### Work function and density of states near the Fermi level of films with (100) faces: calculated values

Below are 7 films with (100) faces. Their work function and density of states near the Fermi level were computed at the PBE level with CP2K 2026.2. Before these calculations, all structures had been relaxed with PBEsol.

| crystal | crystal structure | film | work function (eV) | DOS within 0.2 eV of the Fermi level (states/eV per atom) |
|---|---|---|---|---|
| PtRu3(100) | Imm2 | 6.8 Å | 4.8 | 1.32 |
| HfCo2Si2(100) | I4/mmm | 3.7 Å | 4.7 | 0.83 |
| IrRu3(100) | Imm2 | 6.7 Å | 4.6 | 1.29 |
| Rh3Te2(100) | Cmcm | 3.7 Å | 4.4 | 0.79 |
| Ni7RuSi4(100) | C2/m | 10.1 Å | 4.3 | 0.62 |
| TaMo(100) | Cmmm | 6.4 Å | 3.9 | 1.74 |
| CoMo2S4(100) | C2/m | 5.5 Å | 3.8 | 0.92 |

- The largest work function in the table belongs to PtRu3(100), at 4.8 eV. The smallest belongs to CoMo2S4(100), at 3.8 eV.
- Does the work function follow the density of states near the Fermi level? For these crystals, no clear pattern emerges.
- We now average the work function over two groups. For the 3 crystals that contain ruthenium, the mean is 4.6 eV. For all others it is 4.2 eV.